Calculated values of the shear modulus, net spin moment per atom, density and band gap are given below for 6 crystals of four elements. They were obtained with PBEsol, using the unnamed code. A band gap calculated with PBEsol is usually smaller than the measured one.

```
crystal    structure  shear modulus (GPa)  net moment per atom (μB)  density (g/cm³)  band gap (eV)
HfNbV2N4      P4/mmm               159.53                     0.116             9.00           0.00
MnCoRhGe       F-43m                80.14                     1.250             9.62           0.00
MnZnNiRh        Pmmm                72.25                     1.042             9.39           0.00
LaCrPO        P4/nmm                49.01                     0.524             5.83           0.00
Na2AlNiF7       Imma                38.53                     0.182             3.39           1.44
Ba2FeHgS4     P4/mmm                12.02                     0.401             5.02           0.00
```

Crystals with a higher density tend to have a higher shear modulus as well. The tendency does not hold for MnCoRhGe and HfNbV2N4. Here MnCoRhGe has the higher density (9.62 g/cm³, against 9.00 g/cm³ for HfNbV2N4), but its shear modulus, 80.14 GPa, is lower than the 159.53 GPa found for HfNbV2N4. The highest shear modulus in the table is found for HfNbV2N4 (159.53 GPa), and the lowest shear modulus for Ba2FeHgS4 (12.02 GPa).